For each of 7 crystals that contain yttrium, Debye temperature and bulk modulus are given. These were obtained with r2SCAN, run in the unnamed plane-wave code.

```
crystal    structure  elastic Debye temperature (K)  bulk modulus (GPa)
YSc4N5          Immm                         824.53               200.8
Lu5Y2GaN8     P4/mmm                         522.39               180.6
Y3InN4        I4/mmm                         572.45               167.9
YSc3O6        Pmn2_1                         514.82               139.5
YSc3Cu4        Im-3m                         357.56                89.1
Y3ZnN          Pm-3m                         413.59                86.9
YCd3           Fm-3m                         212.19                65.1
```

A higher bulk modulus mostly goes with a higher Debye temperature here. Compare Lu5Y2GaN8 (bulk modulus 180.6 GPa, Debye temperature 522.39 K) with Y3InN4 (bulk modulus 167.9 GPa, Debye temperature 572.45 K). Lu5Y2GaN8 has the higher bulk modulus, yet the lower Debye temperature. The Debye temperature ranges from 212.19 K for YCd3 to 824.53 K for YSc4N5.